Density of states near the Fermi level and degree of spin polarisation near the Fermi level of elemental crystals

The table gives density of states near the Fermi level and degree of spin polarisation near the Fermi level for 6 elemental crystals, calculated with PBE in SIESTA 5.4.2. The structures used here had been relaxed with PBEsol.

```
crystal	DOS within 0.2 eV of the Fermi level (states/eV per atom)	degree of spin polarisation (%)
Fe (bcc)	0.909	48.0
Co (P6_3/mmc)	0.870	65.0
Co (Cmcm)	1.046	65.7
Co (Fd-3m)	1.117	71.9
Co (I4/mmm)	1.233	77.5
Ni (fcc)	1.600	79.0
```

Where the degree of spin polarisation near the Fermi level is higher, the density of states near the Fermi level is mostly higher too. An exception is Co (P6_3/mmc). Its degree of spin polarisation near the Fermi level, 65.0 %, is higher than that of Fe, 48.0 %, but its density of states near the Fermi level, 0.870 states/eV per atom, is lower than the 0.909 states/eV per atom of Fe. Density of states near the Fermi level ranges from 0.870 states/eV per atom for Co (P6_3/mmc) to 1.600 states/eV per atom for Ni.